## Results for crystals of space group P-3m1: formation energy and volume per atom

Runs in MACE with MACE-MPA-0 gave the formation energy and volume per atom of the 17 crystals of space group P-3m1 listed in the table. The mean atomic mass in the table was not calculated in these runs. It follows from the formula.

| crystal | formation energy (eV/atom) | volume per atom (Å³) | mean atomic mass (u) |
|---|---|---|---|
| ZrV2N3 | -1.211 | 9.832 | 39.19 |
| MgZn2O3 | -1.899 | 10.003 | 33.84 |
| NbMoN2 | -0.660 | 10.487 | 54.22 |
| Ta2NbC3 | -0.612 | 11.273 | 81.81 |
| Zr2TiC3 | -0.819 | 12.316 | 44.39 |
| Lu2GaInO6 | -2.594 | 13.618 | 63.05 |
| TiTaAlC | -0.666 | 14.084 | 66.95 |
| NbMo2 | -0.080 | 16.461 | 94.94 |
| LiPS2 | -0.383 | 16.973 | 25.51 |
| ZrTa2Si3 | -0.317 | 17.430 | 89.56 |
| BaSr2O3 | -2.751 | 18.896 | 60.09 |
| CuPtSn2 | -0.333 | 20.285 | 124.01 |
| ZnFe2HgSb4 | 0.078 | 21.287 | 108.09 |
| RbAg3O2 | -0.463 | 25.041 | 73.51 |
| LaMg2Ge2 | -0.508 | 25.438 | 66.56 |
| In3Sb2As | -0.007 | 26.892 | 110.48 |
| RbAu3O2 | -0.447 | 27.803 | 118.06 |

- A larger volume per atom tended to go with a higher mean atomic mass in this table.
- Against this tendency, the mean atomic mass of LiPS2 (25.51 u) was lower than that of Ta2NbC3 (81.81 u), even though LiPS2 had the larger volume per atom (16.973 Å³ against 11.273 Å³).
- The mean volume per atom was 12.558 Å³ among the 3 crystals that contain carbon and 18.603 Å³ among the rest.
- The volume per atom ranged from 9.832 Å³ for ZrV2N3 up to 27.803 Å³ for RbAu3O2.